Below, 10 hydrogen interstitials are listed together with their maximum gap near the Fermi level and defect formation energy. All values were obtained from calculations with PBE in GPAW.

```
crystal,crystal structure,defect,max. gap near the Fermi level (eV),defect formation energy (eV)
Cs4PtIrF12,P-3m1,"H interstitial, cell of 37 atoms",0.428,0.0
HfC,P6_3mc,"H interstitial, cell of 33 atoms",0.699,0.3
Ge3SnO8,Cmmm,"H interstitial, cell of 25 atoms",0.996,1.1
GeO2,P4_12_12,"H interstitial, cell of 25 atoms",2.790,1.2
ZnO,rock salt,"H interstitial, cell of 33 atoms",0.497,1.8
Mg4SiSnO8,F-43m,"H interstitial, cell of 29 atoms",2.751,2.1
BaSr3F8,Pm-3m,"H interstitial, cell of 25 atoms",3.518,2.4
PbClF,P4/nmm,"H interstitial, cell of 25 atoms",3.433,2.7
SiC,R3m,"H interstitial, cell of 41 atoms",1.393,3.1
Si3N4,P31c,"H interstitial, cell of 29 atoms",4.294,3.9
```

Values of defect formation energy extend from 0.0 eV, calculated for the H interstitial in Cs4PtIrF12, up to 3.9 eV, calculated for the H interstitial in Si3N4. A larger maximum gap near the Fermi level is in general accompanied by a higher defect formation energy. The tendency is not followed by the H interstitial in Ge3SnO8 and the H interstitial in ZnO. Although the maximum gap near the Fermi level of the H interstitial in Ge3SnO8 is larger (0.996 eV against 0.497 eV), its defect formation energy is lower than that of the H interstitial in ZnO (1.1 eV against 1.8 eV). A mean defect formation energy of 3.0 eV is found for the 3 crystals that contain silicon. The others average 1.4 eV. The defects are neutral, and their energies refer to atoms exchanged with the pure elements.